## Calculated c-axis Drude plasma energy and minimum optical phonon frequency for crystals of space group P4/mmm that contain molybdenum

This entry lists 6 crystals of space group P4/mmm that contain molybdenum together with their c-axis Drude plasma energy and minimum optical phonon frequency, which I obtained from PBE calculations in VASP.

\begin{tabular}{lrr}
\hline
crystal & c-axis Drude plasma energy (eV) & min. optical phonon at Γ (cm⁻¹) \\
\hline
NbMo & 8.4 & 110.73 \\
TiTaMo2 & 7.5 & 116.85 \\
NiMo & 5.7 & 174.58 \\
TiAl2Mo & 5.1 & 124.35 \\
AlCuMo2 & 4.6 & 134.92 \\
AlCo2Mo & 4.2 & 168.82 \\
\hline
\end{tabular}

The c-axis Drude plasma energy ranges from 4.2 eV for AlCo2Mo to 8.4 eV for NbMo. I see the minimum optical phonon frequency and the c-axis Drude plasma energy moving in opposite directions in most cases: a crystal with a higher minimum optical phonon frequency usually has a lower c-axis Drude plasma energy. Compare NiMo with AlCuMo2: the first has the higher minimum optical phonon frequency (174.58 cm⁻¹ against 134.92 cm⁻¹) and still the higher c-axis Drude plasma energy (5.7 eV against 4.6 eV).